The table lists the Drude plasma energies of 16 crystals of space group Cmcm, which I calculated with PBEsol in VASP 6.6.1. The mean atomic mass is taken from the formula and is not an output of the calculations.

```
crystal,Drude plasma energy (eV),mean atomic mass (u)
Zn,9.2,65.4
Pt,8.3,195.1
InAg2,7.9,110.2
MgZn2,7.6,51.7
AlAg2,7.5,80.9
NiP,6.8,44.8
Li,6.5,6.9
Al2Ni,5.9,37.6
Na2Li,5.8,17.6
HfPt,4.0,186.8
HfGe,3.7,125.6
TiSi2,3.4,34.7
TiGe,2.7,60.2
BaGe,2.1,105.0
BaSi,2.1,82.7
BaSn,1.8,128.0
```

Of all entries, Zn shows the highest Drude plasma energy, at 9.2 eV, while the lowest Drude plasma energy belongs to BaSn, at 1.8 eV. There is no clear pattern connecting the Drude plasma energy with the mean atomic mass in these data. Taking the 3 crystals that contain barium separately, I get a mean Drude plasma energy of 2.0 eV. The other crystals average 6.1 eV.